# Computed band gap, mean nearest-neighbour distance and density for crystals that contain oxygen

We calculated the band gap, mean nearest-neighbour distance and density of 16 crystals that contain oxygen with rSCAN, using GPAW 26.7.0. The results are given in the table.

| crystal | structure | band gap (eV) | mean nearest-neighbour distance (Å) | density (g/cm³) |
|---|---|---|---|---|
| Zn2CdHg3O6 | P3m1 | 0.00 | 2.071 | 8.585 |
| Ba2TaRuO6 | P4/mmm | 0.00 | 2.156 | 8.073 |
| SnO2 | fluorite | 0.95 | 2.188 | 7.761 |
| NiO | CsCl type | 0.00 | 2.241 | 7.154 |
| ZnO | rock salt | 1.59 | 2.132 | 6.973 |
| CuO | zinc blende | 0.00 | 1.938 | 5.897 |
| LuAl2GaO6 | Cm | 3.98 | 1.829 | 5.856 |
| ScFe2RuO6 | R3 | 0.00 | 1.969 | 5.534 |
| SiGeO4 | Cmmm | 3.90 | 1.807 | 5.326 |
| MgZn2O3 | P3m1 | 1.79 | 1.966 | 4.779 |
| CaTiO3 | cubic perovskite | 2.33 | 2.086 | 3.946 |
| MgO | rock salt | 5.70 | 2.101 | 3.606 |
| MgO | zinc blende | 4.34 | 1.975 | 2.820 |
| Li6AsClO5 | F-43m | 4.59 | 1.931 | 2.585 |
| CuH4Cl2O2 | C2/m | 0.88 | 1.353 | 2.544 |
| TiO2 | P3_221 | 3.90 | 1.808 | 2.248 |

In general, a higher density goes with a smaller band gap, with some exceptions. Compare LuAl2GaO6 and CuH4Cl2O2. The density is 5.856 g/cm³ for LuAl2GaO6 and 2.544 g/cm³ for CuH4Cl2O2. The band gap of LuAl2GaO6, 3.98 eV, is nevertheless larger than that of CuH4Cl2O2, 0.88 eV.